**Distance to the site's neighbours and substitution energy across point defects in crystals that contain gallium**

We calculate the distance to the site's neighbours and substitution energy of 20 point defects in crystals that contain gallium with SevenNet-l3i5+D3(BJ), running SevenNet 0.13.0, and collect the results in this table.

| crystal | crystal structure | defect | mean distance to neighbours (Å) | substitution energy (eV) |
|---|---|---|---|---|
| GaInSe2 | P6_3mc | Hg-doped, −1.5% biaxial strain in the (0001) plane, cell of 32 atoms | 2.6752 | 1.11 |
| Ga2TeS2 | I4_1md | Hg-doped, cell of 30 atoms | 2.6696 | 1.38 |
| GaAgTe2 | I-42d | P-doped, cell of 32 atoms | 2.6388 | 1.61 |
| GaIn3S4 | P3m1 | Sn-doped, cell of 32 atoms | 2.6320 | 0.16 |
| AlGa3Sb4 | R3m | Ti-doped, cell of 32 atoms | 2.6236 | 0.62 |
| GaSe | P6_3/mmc | Cl-doped, +2.4% biaxial strain in the (0001) plane, cell of 32 atoms | 2.6164 | -0.21 |
| Ga4Se3S | P3m1 | Hg-doped, cell of 32 atoms | 2.5530 | 1.29 |
| GaP | zinc blende | Se-doped, cell of 32 atoms | 2.5418 | -0.30 |
| GaInAsP | R3m | Ge-doped, cell of 32 atoms | 2.4550 | 0.79 |
| Ga3InAs4 | R3m | Si-doped, cell of 48 atoms | 2.4158 | 1.15 |
| GaCuSe2 | I-42d | V-doped, cell of 32 atoms | 2.3826 | 0.89 |
| GaTe | P-6m2 | P-doped, cell of 32 atoms | 2.3442 | 0.36 |
| Al3Ga2InP6 | Cm | Si-doped, cell of 36 atoms | 2.2785 | 0.23 |
| Ga5InN6 | R3 | P-doped, cell of 24 atoms | 2.2504 | 1.59 |
| GaAlN2 | R3m | Pb-doped, cell of 28 atoms | 2.2101 | 5.45 |
| Al2Ga3InN6 | P3m1 | Hg-doped, cell of 48 atoms | 2.1898 | 4.32 |
| GaInO3 | R32 | F-doped, cell of 40 atoms | 2.1649 | -0.30 |
| YGa2InN4 | I-4 | Hf-doped, cell of 32 atoms | 2.0903 | -0.22 |
| Ga4InN5 | I-4 | C-doped, cell of 30 atoms | 1.9582 | 2.71 |
| Al2GaInN4 | Cm | Si-doped, cell of 32 atoms | 1.7999 | 0.90 |

Across these crystals, the substitution energy and the distance to the site's neighbours do not relate in any obvious pattern. V-doped GaCuSe2 and Si-doped Al2GaInN4 match closely in substitution energy (0.89 eV against 0.90 eV) and still differ clearly in distance to the site's neighbours (2.3826 Å against 1.7999 Å). Averaged over the 6 crystals that contain nitrogen, the distance to the site's neighbours comes to 2.0831 Å. The other crystals give a mean of 2.4994 Å.

Each defect energy describes a neutral defect whose atoms come from or go to the pure elements.